Here we collect 11 crystals of space group Fmm2 that contain germanium and their Debye temperature and longitudinal speed of sound. Every value was calculated with MACE-MPA-0, using MACE 0.3.16.

| crystal | elastic Debye temperature (K) | longitudinal speed of sound (km/s) |
|---|---|---|
| Ta3Si4Ge2 | 442.37 | 5.62 |
| SrCuGe3 | 211.53 | 3.62 |
| Mo3Si4Ge2 | 641.29 | 7.71 |
| Mo10Si3Ge3 | 447.60 | 6.41 |
| BaCuGe3 | 229.90 | 3.72 |
| WSiGe | 513.32 | 6.32 |
| W3Si4Ge2 | 547.92 | 6.74 |
| W3SiGe5 | 454.80 | 5.60 |
| W5Si7Ge3 | 553.47 | 6.82 |
| Ta10Si3Ge3 | 403.27 | 5.58 |
| W3Si5Ge | 590.33 | 7.26 |

There is a rough trend that the longitudinal speed of sound is higher where the Debye temperature is higher. WSiGe and Mo10Si3Ge3 do not follow this. The Debye temperature of WSiGe is higher (513.32 K versus 447.60 K), but its longitudinal speed of sound of 6.32 km/s is lower than the 6.41 km/s of Mo10Si3Ge3. Of all crystals in the table, Mo3Si4Ge2 has the highest longitudinal speed of sound (7.71 km/s) and SrCuGe3 the lowest longitudinal speed of sound (3.62 km/s).